The volume per atom and density of crystals that contain tellurium

For 14 crystals that contain tellurium, we calculated the volume per atom and density with r2SCAN+D3(BJ)-ATM+SOC, using the unnamed code, and gathered the results in the table. Unlike the other properties, the mean atomic mass needs no calculation beyond simple arithmetic, since it comes straight from the formula.

```
crystal	structure	mean atomic mass (u)	volume per atom (Å³)	density (g/cm³)
In4Te2SeS	P3m1	103	32.0	5.4
InTe	rock salt	121	29.8	6.8
CdCuAgGeTe4	I-4	108	30.0	6.0
ZnBeTe2	R3m	82	25.2	5.4
Ga4Te2SeS	P3m1	81	26.9	5.0
CdAg2GeTe4	I-42m	114	31.8	5.9
ZnBeTeSe	P1	70	22.4	5.2
MoTeS	P6_3mc	85	21.4	6.6
MgHgTe2	R3m	120	33.9	5.9
Al4Te2SeS	P3m1	59	27.3	3.6
ZnTe	zinc blende	96	28.2	5.7
TeH4CN2	Pnma	21	13.7	2.6
Bi2Te3	R-3m	160	35.0	7.6
In2GeTe	I-42d	107	32.3	5.5
```

No crystal in the table exceeds the volume per atom of Bi2Te3, at 35.0 Å³, and none falls below that of TeH4CN2, at 13.7 Å³. Look down the table and a trend appears: crystals whose mean atomic mass is higher usually have a volume per atom that is larger. InTe and In2GeTe go against this trend. InTe has the higher mean atomic mass (121 u against 107 u), yet its volume per atom is smaller, at 29.8 Å³ against 32.3 Å³.